Calculated densities of states near the Fermi level of crystals that contain silicon

We report here the densities of states near the Fermi level of 16 crystals that contain silicon, as calculated at the PBE level in Elk. Structural relaxation had been performed separately, using r2SCAN, before the properties were calculated. Mean atomic masses were computed from the chemical formulae and do not depend on the calculations.

<table>
<tr><th>crystal</th><th>DOS within 0.2 eV of the Fermi level (states/eV per atom)</th><th>mean atomic mass (u)</th></tr>
<tr><td>SiSn2Pb (R3m)</td><td>0.12</td><td>118.2</td></tr>
<tr><td>InSiPb (P6_3/mmc)</td><td>0.46</td><td>116.7</td></tr>
<tr><td>TaWSi2 (R-3m)</td><td>0.74</td><td>105.2</td></tr>
<tr><td>Nb3Si (Pm-3n)</td><td>1.33</td><td>76.7</td></tr>
<tr><td>HfTi3Si2Ge2 (Pm)</td><td>0.31</td><td>65.4</td></tr>
<tr><td>Si3Ge3PbC (R3m)</td><td>0.20</td><td>65.2</td></tr>
<tr><td>RuSi (NiAs type)</td><td>0.52</td><td>64.6</td></tr>
<tr><td>BaSi2 (P6/mmm)</td><td>0.61</td><td>64.5</td></tr>
<tr><td>Mo2SiC (R-3m)</td><td>0.75</td><td>58.0</td></tr>
<tr><td>ZrTi3Si2Ge2 (Pm)</td><td>0.32</td><td>54.5</td></tr>
<tr><td>ZrSi2 (Cmcm)</td><td>0.24</td><td>49.1</td></tr>
<tr><td>ZrSi2 (Fddd)</td><td>0.33</td><td>49.1</td></tr>
<tr><td>ZrSi2 (fluorite)</td><td>0.93</td><td>49.1</td></tr>
<tr><td>TiSi2 (Fddd)</td><td>0.37</td><td>34.7</td></tr>
<tr><td>SiC (NiAs type)</td><td>0.10</td><td>20.0</td></tr>
<tr><td>Be2Si (antifluorite)</td><td>0.14</td><td>15.4</td></tr>
</table>

Of the crystals considered, Nb3Si has the highest density of states near the Fermi level, at 1.33 states/eV per atom, whereas SiC, at 0.10 states/eV per atom, has the lowest. We find no evident correlation between the density of states near the Fermi level and the mean atomic mass across these crystals. With densities of states near the Fermi level of 0.74 states/eV per atom and 0.75 states/eV per atom, TaWSi2 and Mo2SiC are nearly matched, but the mean atomic mass of TaWSi2 is 105.2 u and that of Mo2SiC is 58.0 u.